**Table of density and mean nearest-neighbour distance for crystals of three elements**

For each of 20 crystals of three elements the table gives density and mean nearest-neighbour distance from CHGNet 0.3.0 calculations run in the chgnet package.

| crystal | structure | density (g/cm³) | mean nearest-neighbour distance (Å) |
|---|---|---|---|
| HfSiO4 | I4_1/amd | 6.815 | 1.72 |
| VGaO4 | Cmmm | 4.979 | 1.90 |
| MgTiO3 | Imma | 3.827 | 1.98 |
| TiSn3O8 | I-42m | 6.401 | 1.99 |
| Mg3CdO4 | Pm | 3.846 | 2.02 |
| LiTaO3 | P4/mbm | 6.700 | 2.07 |
| TiSnO4 | R-3m | 6.136 | 2.14 |
| LiInO2 | I4_1/amd | 5.550 | 2.19 |
| KNbO3 | cubic perovskite | 4.475 | 2.20 |
| LaCo2B2 | I4/mmm | 7.129 | 2.21 |
| Sc2InN3 | P-3m1 | 5.689 | 2.28 |
| Y3Ni13B2 | P6/mmm | 7.558 | 2.33 |
| Ga8As5P3 | P2 | 4.728 | 2.41 |
| Zr2CoP | P2_1/m | 6.784 | 2.49 |
| Al3CoCu | I4mm | 5.110 | 2.51 |
| Na2BrF | Pmmn | 2.933 | 2.52 |
| RbNiCl3 | P6_3/mmc | 3.241 | 2.63 |
| Y2Sc2Si3 | P-6m2 | 3.334 | 2.64 |
| AlCu3Ag4 | Pmm2 | 8.739 | 2.66 |
| HfSnSe4 | Cmmm | 6.077 | 2.67 |

Of all entries, HfSnSe4 reaches the largest mean nearest-neighbour distance, 2.67 Å, while HfSiO4 has the smallest mean nearest-neighbour distance, 1.72 Å. Here the density gives no clear indication of the mean nearest-neighbour distance. LiTaO3 and Zr2CoP have nearly the same density (6.700 g/cm³ and 6.784 g/cm³) but clearly different mean nearest-neighbour distances (2.07 Å and 2.49 Å).